Listed below are 7 crystals of space group I-42d. Their entropy at 298 K and density were calculated in VASP with PBEsol.

```
crystal  entropy at 298 K (J/(K·mol of atoms))  density (g/cm³)
Ga2AsP                                    29.8              4.8
Ga2SbP                                    32.7              5.1
In2AsP                                    35.9              5.2
Ga2BiP                                    36.0              6.3
InAgS2                                    37.6              5.0
GaAgSe2                                   40.7              5.7
LiInTe2                                   41.4              4.8
```

Density shows no clear dependence on entropy at 298 K among these crystals. The entropy at 298 K of In2AsP (35.9 J/(K·mol of atoms)) is close to that of Ga2BiP (36.0 J/(K·mol of atoms)), while their density differs clearly, 5.2 g/cm³ against 6.3 g/cm³. Going down the group in Ga2AsP 4.8 g/cm³, Ga2SbP 5.1 g/cm³, Ga2BiP 6.3 g/cm³, density rises at every step.